## Table of surface energy and electron affinity for films with (001) faces

For 7 films with (001) faces, the surface energy and electron affinity were computed with PBEsol using Quantum ESPRESSO, and the results are collected in the following table.

```
crystal	crystal structure	film	surface energy (J/m²)	electron affinity (eV)
IrSi(001)	P2_13	4.7 Å	1.58	4.83
WPbO4(001)	I4_1/a	14.9 Å	0.30	4.03
Ta3N5(001)	Cmcm	15.4 Å	1.93	3.59
Co2GeSeS2(001)	P2_1	11.1 Å	0.93	4.95
LiCl(001)	rock salt	15.4 Å	0.18	1.10
AgF(001)	rock salt	9.8 Å	0.25	6.20
CaO(001)	rock salt	11.9 Å	0.73	1.06
```

Within this set, the electron affinity cannot be inferred from the surface energy in any clear way. The lowest surface energy was calculated for LiCl(001), 0.18 J/m², whereas Ta3N5(001) reaches the highest surface energy in the set, 1.93 J/m².